### Crystals with the rock-salt structure: Poisson's ratio, elastic constant C44, longitudinal speed of sound and lattice parameter a

Calculations with MACE-MPA-0+D3(BJ), run in MACE, supplied the Poisson's ratio, elastic constant C44, longitudinal speed of sound and lattice parameter a of the 10 crystals with the rock-salt structure collected in the table below.

\begin{tabular}{lrrrr}
\hline
crystal & Poisson's ratio & C44 (GPa) & longitudinal speed of sound (km/s) & a (Å) \\
\hline
CsF & 0.30 & 9 & 2.891 & 6.03 \\
RbF & 0.28 & 9 & 3.370 & 5.64 \\
KF & 0.25 & 13 & 4.699 & 5.35 \\
BaSe & 0.26 & 18 & 3.914 & 6.60 \\
BaS & 0.26 & 20 & 4.348 & 6.40 \\
SrS & 0.23 & 27 & 5.203 & 5.99 \\
BaO & 0.28 & 32 & 4.420 & 5.54 \\
CaS & 0.22 & 32 & 6.571 & 5.65 \\
MgS & 0.22 & 61 & 7.816 & 5.14 \\
CaO & 0.22 & 77 & 8.020 & 4.79 \\
\hline
\end{tabular}

Of all the crystals listed, BaSe has the largest lattice parameter a, namely 6.60 Å, and CaO the smallest, namely 4.79 Å. As a rule, crystals with a higher longitudinal speed of sound here have a smaller lattice parameter a, though the pattern is not without exceptions. The trend does not always hold. BaSe has a higher longitudinal speed of sound than CsF (3.914 km/s against 2.891 km/s), yet its lattice parameter a is larger: 6.60 Å compared with 6.03 Å. The same kind of departure appears for BaS and RbF. Here BaS is the crystal with the higher longitudinal speed of sound, at 4.348 km/s rather than 3.370 km/s, but its lattice parameter a, 6.40 Å, is larger than the 5.64 Å of RbF. The 3 crystals in the table that contain barium have a mean lattice parameter a of 6.18 Å, compared with 5.51 Å for the rest.